**Effective hole mass and band gap across crystals of space group R3m**

For 6 crystals of space group R3m, the table gives the effective hole mass and band gap as r2SCAN+D4 calculations in VASP 6.6.1 yield them. The structures we use had previously been relaxed with a different method, PBE+D3(BJ). The mean atomic mass does not come from the calculations but follows directly from the formula.

| crystal | hole mass (mₑ) | mean atomic mass (u) | band gap (eV) |
|---|---|---|---|
| LuAgH2F2 | 0.57 | 53.8 | 2.27 |
| GaInS2 | 0.36 | 62.2 | 1.38 |
| Al4TeSe2S | 0.32 | 53.2 | 0.92 |
| InBi3Se3S3 | 0.50 | 107.5 | 0.74 |
| BiSbTeSe2 | 0.13 | 123.3 | 0.57 |
| InSb3Se3S3 | 0.48 | 81.3 | 0.35 |

- A larger band gap usually goes with a lower mean atomic mass, although the trend is not strict.
- LuAgH2F2 and Al4TeSe2S run against this trend: LuAgH2F2 has the larger band gap (2.27 eV against 0.92 eV), yet its mean atomic mass is higher, 53.8 u against 53.2 u.
- LuAgH2F2 has the largest band gap in the table, 2.27 eV, and InSb3Se3S3 the smallest, 0.35 eV.